Crystals that contain antimony and their computed volume per atom, net spin moment per atom and formation energy

We calculated volume per atom, net spin moment per atom and formation energy for 11 crystals that contain antimony. The method was PBE, and the program was VASP 6.6.1. Unlike the other columns, the mean atomic mass follows from the formula and was not calculated.

```
crystal        structure  volume per atom (Å³)  mean atomic mass (u)  net moment per atom (μB)  formation energy (eV/atom)
CoBiSb            P2_1/c                  21.9                 129.9                       0.0                       -0.04
Ca3Fe3Sb4           Fdd2                  23.9                  77.5                       0.0                       -0.27
Co3AuSb8             R-3                  21.6                 112.3                       0.0                       -0.11
Co2Pd3Sb2           Ibam                  15.8                  97.2                       0.0                       -0.18
La4FeSb9            C2/m                  29.2                 122.0                       0.0                       -0.71
V2FeNiSb8           P2/m                  22.2                  99.2                       0.0                       -0.03
Hf10MnSb5           I422                  21.1                 153.0                       0.1                       -0.44
Sr3VBi2Sb           Cmce                  36.2                 121.9                       0.3                       -0.61
Fe2BiSbO6             Cm                  14.4                  53.8                       1.0                       -1.20
CrSb            P6_3/mmc                  25.7                  86.9                       1.5                        0.41
Mn17Ag3Sn3Sb3       P31m                  15.8                  76.1                       1.8                        0.28
```

The formation energy and the mean atomic mass show no clear relation in this table.

The calculations say nothing about whether each crystal can be made. Some are only known on paper.